**Data on crystals of two elements: Drude plasma energy, density of states near the Fermi level, product of resistivity and mean free path and mean nearest-neighbour distance**

The following data cover 8 crystals of two elements. Their Drude plasma energy, density of states near the Fermi level, product of resistivity and mean free path and mean nearest-neighbour distance were calculated with r2SCAN+rVV10, using VASP.

| crystal | structure | Drude plasma energy (eV) | DOS within 0.2 eV of the Fermi level (states/eV per atom) | resistivity × mean free path (×10⁻¹⁶ Ω m²) | mean nearest-neighbour distance (Å) |
|---|---|---|---|---|---|
| MgAg | CsCl type | 8.66 | 0.266 | 9.229 | 2.8462 |
| TaC | rock salt | 8.45 | 0.298 | 7.002 | 2.2311 |
| AlRu | CsCl type | 8.04 | 0.753 | 5.540 | 2.5804 |
| NbC | rock salt | 7.56 | 0.360 | 7.222 | 2.2509 |
| AlNi | CsCl type | 7.35 | 0.399 | 7.253 | 2.4743 |
| VC | rock salt | 6.34 | 0.535 | 6.357 | 2.0706 |
| MoP | WC type | 5.54 | 0.367 | 11.423 | 2.4497 |
| AlRh | CsCl type | 4.95 | 0.237 | 17.582 | 2.5764 |

The densities of states near the Fermi level and products of resistivity and mean free path broadly run in opposite directions: crystals with a higher density of states near the Fermi level mostly show a smaller product of resistivity and mean free path. One departure from the tendency involves AlNi and TaC. Although AlNi has the higher density of states near the Fermi level of the two, at 0.399 states/eV per atom against 0.298 states/eV per atom, its product of resistivity and mean free path of 7.253 ×10⁻¹⁶ Ω m² is larger than the 7.002 ×10⁻¹⁶ Ω m² of TaC. The largest product of resistivity and mean free path in the table belongs to AlRh, at 17.582 ×10⁻¹⁶ Ω m², and the smallest to AlRu, at 5.540 ×10⁻¹⁶ Ω m². For the 3 crystals that contain carbon, the product of resistivity and mean free path averages 6.860 ×10⁻¹⁶ Ω m². The remaining entries average 10.205 ×10⁻¹⁶ Ω m².